**Density of states near the Fermi level, net spin moment per atom, degree of spin polarisation near the Fermi level and formation energy across crystals that contain manganese**

So we have 9 crystals that contain manganese. For each, the table shows the density of states near the Fermi level, net spin moment per atom, degree of spin polarisation near the Fermi level and formation energy, calculated with LDA. The code was GPAW 26.7.0.

```
crystal           structure  DOS within 0.2 eV of the Fermi level (states/eV per atom)  net moment per atom (μB)  degree of spin polarisation (%)  formation energy (eV/atom)
CaMnO3     cubic perovskite                                                       0.36                      0.59                            67.63                      -2.522
TiMn2AuO4              Pmmm                                                       0.22                      1.16                            62.66                      -1.417
VMn2AuO4               Pmmm                                                       0.53                      1.31                            39.40                      -1.137
CaMn2AsP               P3m1                                                       0.66                      0.65                            14.77                      -0.564
MnFe3B2                Fmm2                                                       1.04                      0.53                            34.08                      -0.423
MnCdSb2S2                Pm                                                       0.47                      0.34                            49.95                      -0.253
MnCoRhGe              F-43m                                                       0.41                      1.24                            27.32                      -0.209
MnCoIrGe              F-43m                                                       0.37                      1.24                            37.12                      -0.114
MnFeCo6              P4/mmm                                                       1.49                      0.58                            30.09                       0.013
```

For the density of states near the Fermi level, the two ends are MnFeCo6 at 1.49 states/eV per atom and TiMn2AuO4 at 0.22 states/eV per atom. The density of states near the Fermi level and the degree of spin polarisation near the Fermi level mostly pull in opposite directions. The crystals with the higher density of states near the Fermi level tend to have the lower degree of spin polarisation near the Fermi level. But look at VMn2AuO4 and MnCoRhGe. VMn2AuO4 has the higher density of states near the Fermi level, 0.53 states/eV per atom against 0.41 states/eV per atom. Yet its degree of spin polarisation near the Fermi level is higher: 39.40 % against 27.32 %. Average the density of states near the Fermi level over the 3 crystals that contain oxygen. You get 0.37 states/eV per atom. Over the rest, 0.74 states/eV per atom.